The band gap and mean nearest-neighbour distance of 10 crystals of space group R32 that contain oxygen were calculated with WC. The program was SIESTA. The results are in the table. Note the mean atomic mass column. It is taken from the formula, not from the calculations.

<table>
<tr><th>crystal</th><th>band gap (eV)</th><th>mean atomic mass (u)</th><th>mean nearest-neighbour distance (Å)</th></tr>
<tr><td>MgSiO3</td><td>4.8</td><td>20.08</td><td>1.8494</td></tr>
<tr><td>GaAg3O3</td><td>0.0</td><td>63.05</td><td>1.9626</td></tr>
<tr><td>CdSiO3</td><td>1.6</td><td>37.70</td><td>1.9016</td></tr>
<tr><td>HgGeO3</td><td>0.0</td><td>64.24</td><td>2.0101</td></tr>
<tr><td>AlAg3O3</td><td>0.0</td><td>56.94</td><td>1.9163</td></tr>
<tr><td>Ag3BO3</td><td>0.0</td><td>54.63</td><td>1.7229</td></tr>
<tr><td>LaAl2BiO6</td><td>2.6</td><td>49.78</td><td>2.0163</td></tr>
<tr><td>LiCuBi2O6</td><td>0.0</td><td>58.44</td><td>1.9422</td></tr>
<tr><td>LaYAl2O6</td><td>4.5</td><td>37.78</td><td>1.9869</td></tr>
<tr><td>ZnSiO3</td><td>3.3</td><td>28.29</td><td>1.8407</td></tr>
</table>

The mean band gap is 0.0 eV for the 3 crystals that contain silver. For the others it is 2.4 eV. The band gap and the mean atomic mass mostly move in opposite ways. A crystal with a larger band gap usually has a lower mean atomic mass. Compare LaAl2BiO6 and CdSiO3. The band gap is larger for LaAl2BiO6, 2.6 eV against 1.6 eV. Still, the mean atomic mass of LaAl2BiO6 is higher, 49.78 u against 37.70 u.